The table lists the bulk modulus and electronic permittivity of 10 crystals of space group Pm-3m that contain oxygen, calculated with PBEsol in VASP.

| crystal | bulk modulus (GPa) | electronic relative permittivity |
|---|---|---|
| Mg4SeO3 | 110 | 4.2 |
| Ca4SeO3 | 82 | 4.6 |
| Ba3SrO4 | 81 | 4.2 |
| Sr4SeO3 | 68 | 4.5 |
| Ba4SO3 | 63 | 4.7 |
| Ba4SeO3 | 58 | 4.9 |
| Ca4Se3O | 57 | 5.6 |
| Ba4Se3O | 44 | 5.4 |
| Li8Se3O | 41 | 4.3 |
| Na8S3O | 32 | 3.6 |

The highest electronic permittivity here belongs to Ca4Se3O (5.6), and the lowest to Na8S3O (3.6). In this table there is no clear relation between the electronic permittivity and the bulk modulus. Splitting the table, the 7 crystals that contain selenium give a mean electronic permittivity of 4.8, while the others give 4.2.